This page collects 11 films that contain phosphorus together with their minimum direct gap, ionisation energy and electron affinity, which we calculated with r2SCAN+D3(BJ) using GPAW 26.7.0. The geometries were taken from an earlier relaxation with PBE.

| crystal | crystal structure | film | minimum direct gap (eV) | ionisation energy (eV) | electron affinity (eV) |
|---|---|---|---|---|---|
| Al3AsP2(100) | Pmn2_1 | 5.9 Å | 0.820 | 5.71 | 5.091 |
| AlGaTlP3(010) | Imm2 | 6.0 Å | 1.115 | 5.37 | 4.764 |
| ZnGeP2(110) | I-42d | 7.8 Å | 1.257 | 5.56 | 4.688 |
| Ga3Sb2P(100) | I-4m2 | 6.3 Å | 0.462 | 4.82 | 4.665 |
| Al5Ga5As6P4(11-20) | – | 10 Å, P at the surface | 1.371 | 5.55 | 4.392 |
| B6P(0001) | R-3m | 7.9 Å | 1.522 | 5.73 | 4.262 |
| Al2GaP3(100) | I-4m2 | 7.8 Å | 2.066 | 5.93 | 4.232 |
| AlB2AsP2(11-20) | P3m1 | 3.5 Å | 1.838 | 5.86 | 4.064 |
| Ga4SbAsP2(11-20) | – | 8 Å, As at the surface | 1.623 | 5.41 | 3.904 |
| GaInAsP(11-20) | P3m1 | 8.3 Å | 1.739 | 5.52 | 3.785 |
| Ga4BiSbP2(11-20) | – | 8 Å, Bi at the surface | 1.388 | 4.86 | 3.662 |

The minimum direct gap ranges from 0.462 eV for Ga3Sb2P(100) up to 2.066 eV for Al2GaP3(100). Crystals with a larger minimum direct gap mostly have a smaller electron affinity, although the trend is not strict. The tendency does not hold for Al2GaP3(100) and Ga4BiSbP2(11-20). Although the minimum direct gap of Al2GaP3(100) is larger (2.066 eV against 1.388 eV), its electron affinity is larger than that of Ga4BiSbP2(11-20) (4.232 eV against 3.662 eV). Likewise, AlGaTlP3(010) has a larger minimum direct gap than Ga3Sb2P(100), with 1.115 eV against 0.462 eV, and still its electron affinity of 4.764 eV is larger than the 4.665 eV found for Ga3Sb2P(100).